## Summary of change in volume per atom and distance to the site's neighbours across point defects in crystals that contain oxygen

You'll find 8 point defects in crystals that contain oxygen listed below together with their change in volume per atom and distance to the site's neighbours, each calculated with MACE-MPA-0 using MACE.

| crystal | crystal structure | defect | change in volume (%) | mean distance to neighbours (Å) |
|---|---|---|---|---|
| MgZn4O5 | I-4m2 | 10% Cl | 5.50 | 2.4065 |
| BaSrTi2O6 | R3m | 16.7% Cl | 12.82 | 2.3976 |
| Al2O3 | R-3c | H-doped, cell of 40 atoms | 0.07 | 1.9968 |
| TiZn2O4 | P4_122 | Al-doped, cell of 28 atoms | −1.34 | 1.8294 |
| Al4Bi2O9 | Pbam | F-doped, cell of 30 atoms | 1.09 | 1.9072 |
| MgZnO2 | P3m1 | La-doped, cell of 32 atoms | 5.74 | 2.2572 |
| SnO2 | P4_2/mnm | In-doped, cell of 24 atoms | 0.94 | 2.1593 |
| Na2MoO4 | spinel | Nb-doped, cell of 56 atoms | 0.71 | 1.8830 |

The change in volume per atom ranges from −1.34 % for Al-doped TiZn2O4 up to 12.82 % for BaSrTi2O6 with 16.7% Cl. There is a general tendency for the distance to the site's neighbours to be larger where the change in volume per atom is larger. BaSrTi2O6 with 16.7% Cl goes against this: its change in volume per atom is larger than that of MgZn4O5 with 10% Cl (12.82 % against 5.50 %), yet its distance to the site's neighbours is smaller (2.3976 Å against 2.4065 Å).